## Computed layer spacing and maximum atomic spin moment across sheets that contain chlorine

This table gives the layer spacing and maximum atomic spin moment of 6 sheets that contain chlorine as calculated with r2SCAN+rVV10 in the unnamed code.

```json
[
  {"crystal": "MnCrAl2Cl4O4", "layer spacing (Å)": 7.80, "max. spin moment of an atom (μB)": 3.30},
  {"crystal": "CrClO", "layer spacing (Å)": 7.71, "max. spin moment of an atom (μB)": 2.44},
  {"crystal": "NiIClO8", "layer spacing (Å)": 7.19, "max. spin moment of an atom (μB)": 1.66},
  {"crystal": "MnCl3", "layer spacing (Å)": 5.83, "max. spin moment of an atom (μB)": 3.60},
  {"crystal": "CrCl3", "layer spacing (Å)": 5.77, "max. spin moment of an atom (μB)": 2.70},
  {"crystal": "CoCl2", "layer spacing (Å)": 5.74, "max. spin moment of an atom (μB)": 2.60}
]
```

The maximum atomic spin moment spans from 1.66 μB for NiIClO8 to 3.60 μB for MnCl3. The layer spacing and the maximum atomic spin moment show no clear relation in this table. MnCl3 and CrCl3 have nearly the same layer spacing, 5.83 Å and 5.77 Å, but clearly different maximum atomic spin moment: 3.60 μB against 2.70 μB.